**Ionisation energy and minimum direct gap of films that contain aluminium from calculation**

This table gives the ionisation energy and minimum direct gap of 12 films that contain aluminium. Every value was computed with PBE using VASP. Geometries come from an earlier relaxation with LDA.

| crystal | crystal structure | film | ionisation energy (eV) | minimum direct gap (eV) |
|---|---|---|---|---|
| YScAlN3(11-20) | P3m1 | 6.3 Å | 3.30 | 1.4 |
| NaAlSeS(11-20) | R3m | 5.4 Å | 4.55 | 1.7 |
| AlGaSbAs(11-20) | P3m1 | 4.1 Å | 5.33 | 1.6 |
| AlGaO3(100) | C2/m | 11.5 Å | 6.70 | 3.3 |
| Al2CO(11-20) | P-6m2 | 6.9 Å | 5.21 | 2.6 |
| GaAlAs2(010) | Cm | 9.9 Å | 5.26 | 1.7 |
| AlN(110) | zinc blende | 18.5 Å | 5.59 | 2.9 |
| AlIn2Sb3(11-20) | P3m1 | 9.0 Å | 4.63 | 1.2 |
| Sc2AlN3(001) | Cmcm | 8.7 Å | 3.52 | 0.6 |
| AlBAs2(11-20) | R3m | 5.5 Å | 4.26 | 0.6 |
| YSc2AlN4(11-20) | R3m | 7.9 Å | 3.15 | 0.7 |
| Al2InSb3(11-20) | P3m1 | 4.4 Å | 4.99 | 1.4 |

At 6.70 eV, the ionisation energy of AlGaO3(100) is the highest listed. YSc2AlN4(11-20) sits at the other end with 3.15 eV. Across the table, minimum direct gap mostly increases along with ionisation energy, so a higher ionisation energy tends to mean a larger minimum direct gap. AlGaSbAs(11-20) and Al2CO(11-20) run against this tendency: AlGaSbAs(11-20) has the higher ionisation energy of the two (5.33 eV against 5.21 eV), yet its minimum direct gap is smaller (1.6 eV against 2.6 eV). Also against the trend: AlBAs2(11-20) has a higher ionisation energy than YScAlN3(11-20) (4.26 eV vs. 3.30 eV) but a smaller minimum direct gap (0.6 eV vs. 1.4 eV).